Crystals that contain carbon compared by densities of states near the Fermi level

Calculations with PBE, run in GPAW 26.7.0, provide the densities of states near the Fermi level of the 14 crystals that contain carbon in the table below. The crystal structures come from an earlier relaxation with rev-vdW-DF2. Unlike the other columns, the mean atomic mass comes from the formula alone, not from the calculations.

| crystal | structure | mean atomic mass (u) | DOS within 0.2 eV of the Fermi level (states/eV per atom) |
|---|---|---|---|
| Si2GeC3 | P3m1 | 27.47 | 0.23 |
| Zr2Si3GeC4 | P3m1 | 38.74 | 0.17 |
| ZrSi3Ge2C2 | P3m1 | 43.10 | 0.36 |
| Si3GeSn2C4 | P3m1 | 44.23 | 0.16 |
| TaSi2C3 | P3m1 | 45.53 | 0.33 |
| HfSi3Ge2C2 | P3m1 | 54.00 | 0.33 |
| TaSi3Ge2C2 | P3m1 | 54.31 | 0.22 |
| Si2Sn3C3 | P3m1 | 56.04 | 0.19 |
| Si3Ge2PbC2 | P3m1 | 57.59 | 0.19 |
| Ti2Te2C | I4/mmm | 72.59 | 0.76 |
| Te3CO | Cm | 82.16 | 0.31 |
| GePbTeC | P3m1 | 104.86 | 0.24 |
| SiPb4C3 | P3m1 | 111.61 | 0.32 |
| GePb4C3 | P3m1 | 117.18 | 0.29 |

Of all entries, Ti2Te2C has the highest density of states near the Fermi level, at 0.76 states/eV per atom, and Si3GeSn2C4 the lowest density of states near the Fermi level, at 0.16 states/eV per atom. Knowing the mean atomic mass of a crystal in this table tells us little about its density of states near the Fermi level. Crystals that contain tellurium, 3 in this table, reach a mean density of states near the Fermi level of 0.44 states/eV per atom, while the others average 0.25 states/eV per atom.

Some of these crystals exist only on paper, and calculations like these cannot show whether all of them can be made.